**Point defects in crystals that contain selenium: distance to the site's neighbours and change in volume per atom**

Calculations with MACE-MPA-0+D3(BJ), run in MACE 0.3.16, supply the distance to the site's neighbours and change in volume per atom of the 11 point defects in crystals that contain selenium in the table.

\begin{tabular}{lrrrr}
\hline
crystal & crystal structure & defect & mean distance to neighbours (Å) & change in volume (\%) \\
\hline
SnSe2 & CdI2 type & Cl-doped, cell of 27 atoms & 2.817 & -0.11 \\
Ga4Te3Se & P3m1 & 6.25\% Cd & 2.727 & 1.63 \\
Mo2TeSe2S & P3m1 & Br-doped, cell of 24 atoms & 2.670 & 2.50 \\
Zn2HgTe2Se & P3m1 & Ga-doped, cell of 24 atoms & 2.637 & 1.08 \\
Mo2TeSe3 & P-6m2 & Cl-doped, cell of 36 atoms & 2.518 & -0.82 \\
Ga3InTe2Se2 & P3m1 & Al-doped, cell of 32 atoms & 2.458 & -1.12 \\
WMoSe2S2 & P-6m2 & Nb-doped, cell of 24 atoms & 2.457 & 0.45 \\
WSnSeS3 & P3m1 & P-doped, cell of 24 atoms & 2.433 & -2.65 \\
ZnCdSeS & P3m1 & P-doped, cell of 32 atoms & 2.350 & -1.32 \\
GaInTeSe & P3m1 & N-doped, cell of 32 atoms & 2.138 & -2.67 \\
MoSeS & P-3m1 & 25\% N, −3\% biaxial strain in the (0001) plane & 2.021 & -1.84 \\
\hline
\end{tabular}

Of all entries, Br-doped Mo2TeSe2S shows the largest change in volume per atom (2.50 %), while N-doped GaInTeSe shows the smallest (−2.67 %). On the whole, the change in volume per atom grows with the distance to the site's neighbours: where the distance to the site's neighbours is larger, the change in volume per atom is mostly larger too.

Cl-doped SnSe2 and Br-doped Mo2TeSe2S run against this trend: Cl-doped SnSe2 has the larger distance to the site's neighbours (2.817 Å against 2.670 Å), yet its change in volume per atom is smaller, −0.11 % against 2.50 %. Nb-doped WMoSe2S2 and P-doped WSnSeS3 have nearly the same distance to the site's neighbours, 2.457 Å and 2.433 Å, but their change in volume per atom differs clearly: 0.45 % against −2.65 %.